# Computed density and volume per atom of crystals of space group P-6m2

Below are the density and volume per atom of 13 crystals of space group P-6m2, all calculated with rVV10 in Quantum ESPRESSO.

| crystal | density (g/cm³) | volume per atom (Å³) |
|---|---|---|
| W3MoTe8 | 8.64 | 26.72 |
| WMoTe4 | 8.18 | 26.72 |
| WMoSe4 | 7.76 | 21.25 |
| WMoS4 | 6.11 | 18.48 |
| GaTlSeS | 5.89 | 27.12 |
| MoPBr | 5.82 | 19.67 |
| ReSnS4 | 5.77 | 20.76 |
| LaPbPI2 | 4.63 | 45.25 |
| MoSnS4 | 4.59 | 20.66 |
| YPbPI2 | 4.56 | 42.29 |
| AlBSb2 | 3.91 | 29.86 |
| SiGe2C | 3.40 | 22.62 |
| B2PN | 2.16 | 12.77 |

The density and the volume per atom don't seem to be related in any clear way here. To get the density, I divide the mean atomic mass (in u) by the volume per atom (in Å³) and multiply by 1.6605, which gives g/cm³. Each step down the group in WMoS4 6.11 g/cm³, WMoSe4 7.76 g/cm³, WMoTe4 8.18 g/cm³ gives a higher value of the density.